# Calculated density of states near the Fermi level and maximum atomic spin moment of films that contain cobalt

Calculations with PBE in VASP 6.6.1 gave the density of states near the Fermi level and maximum atomic spin moment of 14 films that contain cobalt, which are collected in this table.

```
crystal          crystal structure                     film  DOS within 0.2 eV of the Fermi level (states/eV per atom)  max. spin moment of an atom (μB)
Co2Rh(11-20)             CdI2 type                    3.9 Å                                                      1.536                             1.976
Co3W(111)               Cu3Au type                    8.3 Å                                                      0.998                             0.621
CoRh(110)                   P4/mmm                    7.5 Å                                                      1.653                             1.863
Co3Ag2Rh(11-20)                  –   8 Å, Rh at the surface                                                      1.292                             1.987
FeCo2Ni2Pd(001)                  –  12 Å, Pd at the surface                                                      1.052                             2.721
FeCoRu(001)                      –  12 Å, Ru at the surface                                                      1.422                             2.509
CoCu2(001)                  I4/mmm                   16.8 Å                                                      0.862                             1.668
BaCoCuAs2(100)               I-4m2                    4.1 Å                                                      0.672                             0.114
Fe3Co2(110)                      –  10 Å, Co at the surface                                                      0.922                             2.544
Co2Si(010)                    Pnma                    5.6 Å                                                      1.020                             1.193
Co2Pd(110)                  I4/mmm                    3.7 Å                                                      1.241                             1.962
CoNiSi2(110)                  Pmm2                    6.6 Å                                                      0.649                             0.063
Al5CoNi4(110)                 P4/m                   18.3 Å                                                      0.543                             0.287
Al6CoIr5(010)                 Cmmm                   12.7 Å                                                      0.327                             0.236
```

In most cases, a larger maximum atomic spin moment went with a higher density of states near the Fermi level. FeCo2Ni2Pd(001) and CoRh(110) went against this. With a maximum atomic spin moment of 2.721 μB, FeCo2Ni2Pd(001) exceeded CoRh(110), at 1.863 μB, yet the density of states near the Fermi level of FeCo2Ni2Pd(001) was 1.052 states/eV per atom and thus lower than the 1.653 states/eV per atom of CoRh(110).

Averaged over the 3 crystals that contain rhodium, the density of states near the Fermi level was 1.494 states/eV per atom. For the rest it was 0.883 states/eV per atom. No crystal in the table had a density of states near the Fermi level above that of CoRh(110), which was 1.653 states/eV per atom, or below that of Al6CoIr5(010), which was 0.327 states/eV per atom.